**Crystals of three elements and their computed volume per atom, Young's modulus and Poisson's ratio**

For 14 crystals of three elements, we calculated volume per atom, Young's modulus and Poisson's ratio with PBEsol as implemented in VASP 6.6.1, and the results are collected below. The formula alone gives the mean atomic mass, so that column does not depend on the calculations.

| crystal | structure | volume per atom (Å³) | Young's modulus (GPa) | mean atomic mass (u) | Poisson's ratio |
|---|---|---|---|---|---|
| MgSiN2 | P3m1 | 10.867 | 210.8 | 20 | 0.28 |
| MgMnF4 | Cmmm | 11.962 | 97.0 | 26 | 0.34 |
| Si4SnC5 | I-4 | 11.269 | 379.6 | 29 | 0.19 |
| ZnBe2Cu3 | P-3m1 | 10.543 | 154.8 | 46 | 0.33 |
| TiTa2B6 | R-3m | 8.832 | 582.2 | 53 | 0.18 |
| NbMoN2 | Imm2 | 10.261 | 541.7 | 54 | 0.25 |
| LuCuO3 | cubic perovskite | 10.276 | 224.7 | 57 | 0.32 |
| TiZnNi2 | Heusler | 12.137 | 152.6 | 58 | 0.36 |
| Ta2PbO6 | P-31m | 14.399 | 118.6 | 74 | 0.31 |
| ScInSe3 | P6_3/mmc | 26.232 | 39.1 | 79 | 0.39 |
| NaAuTe | P6_3/mmc | 26.058 | 36.3 | 116 | 0.33 |
| Ag2AuPd | Pmm2 | 16.111 | 120.4 | 130 | 0.37 |
| ScInAu2 | Heusler | 18.681 | 80.5 | 138 | 0.39 |
| InAuSb | P4/nmm | 24.525 | 33.4 | 145 | 0.43 |

Of all entries, InAuSb has the highest Poisson's ratio, at 0.43, and TiTa2B6 the lowest, at 0.18. As a rule, crystals with a higher Young's modulus here have a lower Poisson's ratio, though not every pair follows it.

The tendency does not hold for Ag2AuPd and NaAuTe. The Young's modulus is 120.4 GPa for Ag2AuPd and 36.3 GPa for NaAuTe, while the Poisson's ratio is 0.37 and 0.33 respectively, so the Poisson's ratio of Ag2AuPd is higher. Ta2PbO6 and ZnBe2Cu3 form one more exception. Although ZnBe2Cu3 has the higher Young's modulus (154.8 GPa, compared with 118.6 GPa for Ta2PbO6), the Poisson's ratio of ZnBe2Cu3 is higher, at 0.33 against 0.31. The 3 crystals that contain indium have a mean Poisson's ratio of 0.40, and the others one of 0.30.